## Transverse speed of sound, shear modulus and heat capacity at 300 K of crystals that contain calcium from calculation

For 10 crystals that contain calcium, the following table gives the transverse speed of sound, shear modulus and heat capacity at 300 K. These values come from calculations with PBEsol, carried out in VASP. While the other values are calculated, the mean atomic mass simply follows from the chemical formula of each crystal.

| crystal | structure | transverse speed of sound (km/s) | mean atomic mass (u) | shear modulus (GPa) | isobaric heat capacity at 300 K (J/(K·mol of atoms)) |
|---|---|---|---|---|---|
| CaPb3Se4 | Pm-3m | 2.0 | 122.2 | 29.54 | 25.2 |
| CaLa3 | Cu3Au type | 1.7 | 114.2 | 15.04 | 25.8 |
| Ca3Tl2Cd | P-3m1 | 1.8 | 106.9 | 21.57 | 25.4 |
| Sr2CaBiN | P4/mmm | 2.8 | 87.7 | 42.19 | 23.8 |
| Sr3CaSe4 | Pm-3m | 2.6 | 77.4 | 30.25 | 24.7 |
| Ca2Sb | I4/mmm | 2.8 | 67.3 | 27.97 | 24.6 |
| Ca4SeS3 | Pm-3m | 3.6 | 41.9 | 39.77 | 23.7 |
| Ca2WMoO8 | I-4 | 2.5 | 40.7 | 33.64 | 19.1 |
| SrCa3Zn2N4 | Amm2 | 3.3 | 39.5 | 43.58 | 21.4 |
| Ca3Al2Si2 | Immm | 4.0 | 32.9 | 37.08 | 23.3 |

The transverse speed of sound ranges from 1.7 km/s for CaLa3 up to 4.0 km/s for Ca3Al2Si2, so these two crystals mark the lowest and the highest transverse speed of sound in the table. The table suggests that the transverse speed of sound runs against the mean atomic mass, so that a higher mean atomic mass generally goes along with a lower transverse speed of sound. A counterexample is provided by Sr2CaBiN, whose mean atomic mass of 87.7 u is higher than the 40.7 u of Ca2WMoO8, while its transverse speed of sound (2.8 km/s) is nevertheless higher than the 2.5 km/s of Ca2WMoO8.